For 16 crystals of space group P2 that contain oxygen the lattice parameter b, formation energy and lattice parameter c were computed with PBEsol, using CP2K, and the results are listed below.

| crystal | b (Å) | formation energy (eV/atom) | c (Å) |
|---|---|---|---|
| Y2TaNbO8 | 5.411 | -3.3282 | 5.2819 |
| Lu2TaNbO8 | 5.357 | -3.2908 | 5.2191 |
| YScTaNbO8 | 5.527 | -3.2746 | 5.1561 |
| La2TaNbO8 | 5.691 | -3.2554 | 5.4618 |
| LuScTaNbO8 | 5.669 | -3.2553 | 5.1337 |
| LaLuTaNbO8 | 5.545 | -3.2528 | 5.3451 |
| LuScNb2O8 | 5.647 | -3.1694 | 5.1280 |
| Hf3SnO8 | 5.688 | -3.1351 | 5.1852 |
| Hf2GeSnO8 | 5.559 | -2.5994 | 5.0945 |
| HfSiGeO6 | 6.107 | -2.4836 | 5.6108 |
| ZrSiGeO6 | 6.151 | -2.4475 | 5.6733 |
| TiSiGeO6 | 5.966 | -2.4010 | 5.4466 |
| NbSiGeO6 | 6.448 | -2.0610 | 5.5076 |
| HfGe2SnO8 | 5.576 | -2.0517 | 5.0771 |
| SiGeSnO6 | 6.022 | -1.7248 | 5.5088 |
| Ge3SnO8 | 5.510 | -1.5590 | 4.9686 |

Looking at the lattice parameter c, the range runs from 4.9686 Å for Ge3SnO8 up to 5.6733 Å for ZrSiGeO6. On the whole, the lattice parameter b rises along with the lattice parameter c: where the lattice parameter c is larger, the lattice parameter b is usually larger too. Lu2TaNbO8 goes against this. Its lattice parameter c is larger than that of HfGe2SnO8 (5.2191 Å against 5.0771 Å), yet its lattice parameter b is smaller (5.357 Å against 5.576 Å).